**On the density of states near the Fermi level, formation energy, density and mean nearest-neighbour distance of crystals that contain lanthanum**

Calculations with CP2K at the PBE level furnish the density of states near the Fermi level, formation energy, density and mean nearest-neighbour distance of the 9 crystals that contain lanthanum collected in the following table.

| crystal | structure | DOS within 0.2 eV of the Fermi level (states/eV per atom) | formation energy (eV/atom) | density (g/cm³) | mean nearest-neighbour distance (Å) |
|---|---|---|---|---|---|
| La2TiMoN4 | P-6m2 | 0.3 | -0.9678 | 7.53 | 2.275 |
| LaRu2Si2 | I4/mmm | 0.4 | -0.8305 | 7.29 | 2.575 |
| La2PtSnO6 | R-3 | 0.4 | -1.9432 | 7.94 | 2.193 |
| La2Sb | I4/mmm | 1.3 | -0.9005 | 6.57 | 3.336 |
| CaLaNi2S6 | Fm-3m | 0.7 | -0.8825 | 4.29 | 2.467 |
| LaTiGe3 | P6_3/mmc | 0.3 | -0.6835 | 6.41 | 2.741 |
| LaTiSeO2 | P4/mmm | 0.4 | -2.2668 | 5.94 | 2.298 |
| LaNiSi2 | Cmcm | 0.4 | -0.7794 | 5.77 | 2.550 |
| LaZnNi | P-62m | 0.7 | -0.3621 | 7.13 | 2.782 |

There is a general tendency for the mean nearest-neighbour distance to be larger in those crystals whose formation energy is higher. Compare LaNiSi2 with La2Sb. With -0.7794 eV/atom against -0.9005 eV/atom, LaNiSi2 has a higher formation energy, yet its mean nearest-neighbour distance of 2.550 Å is smaller than the 3.336 Å of La2Sb. At 3.336 Å, the mean nearest-neighbour distance of La2Sb is the largest in the table, whereas that of La2PtSnO6, at 2.193 Å, is the smallest.